This table lists 6 crystals that contain cadmium. For each one it gives the density of states near the Fermi level, Debye temperature and Fermi velocity. All values were calculated with PBEsol in Quantum ESPRESSO.

| crystal | structure | DOS within 0.2 eV of the Fermi level (states/eV per atom) | elastic Debye temperature (K) | mean Fermi velocity (×10⁵ m/s) |
|---|---|---|---|---|
| CdPtPb | half-Heusler | 0.38 | 155.9 | 9.559 |
| Cd3Cu | Cu3Au type | 0.29 | 183.9 | 12.222 |
| Na2CdPb | F-43m | 0.18 | 173.5 | 7.444 |
| CdCoO2 | P4/mmm | 1.10 | 338.1 | 1.051 |
| Cd3Ni | Cu3Au type | 0.41 | 236.2 | 9.008 |
| ZrCd3 | Cu3Au type | 0.79 | 249.6 | 4.014 |

Now compare the Debye temperature with the density of states near the Fermi level. A higher Debye temperature mostly comes with a higher density of states near the Fermi level. The trend isn't perfect. Compare Cd3Cu with CdPtPb. Debye temperature: 183.9 K and 155.9 K. Density of states near the Fermi level: 0.29 states/eV per atom and 0.38 states/eV per atom. So Cd3Cu has the higher Debye temperature, but its density of states near the Fermi level is lower. For the Debye temperature, the two ends are CdCoO2 at 338.1 K and CdPtPb at 155.9 K.